## Crystals that contain copper: calculated density and volume per atom

Below, 7 crystals that contain copper are listed together with their density and volume per atom, which were obtained from HSEsol+SOC calculations in the unnamed code.

| crystal | density (g/cm³) | volume per atom (Å³) |
|---|---|---|
| CuPd2Sn (Pmmm) | 10.948 | 15.0 |
| NiCu2Pd3Sn2 (Pmmm) | 10.702 | 14.4 |
| Al2CuPt3 (P4/mmm) | 14.227 | 13.7 |
| Ni7Cu4PdSn4 (Pmmm) | 10.006 | 12.9 |
| Al2CuRh3 (P4/mmm) | 9.284 | 12.7 |
| Ni2CuSn (Pmmm) | 9.854 | 12.6 |
| Al2Ni3Cu (P4/mmm) | 7.249 | 11.2 |

The smallest volume per atom was calculated for Al2Ni3Cu and the largest for CuPd2Sn, with values of 11.2 Å³ and 15.0 Å³ respectively. Crystals with a larger volume per atom tend to have a higher density as well.

Against the trend, a larger volume per atom is found for CuPd2Sn than for Al2CuPt3 (15.0 Å³ and 13.7 Å³), whereas the density of CuPd2Sn is lower: 10.948 g/cm³, compared with 14.227 g/cm³. It is used throughout that the density is the ratio of the mean atomic mass to the volume per atom. With these quantities in u and Å³, the ratio is converted to g/cm³ by a factor of 1.6605. For the 3 entries that contain palladium, the mean volume per atom comes to 14.1 Å³. The other entries give a mean of 12.5 Å³.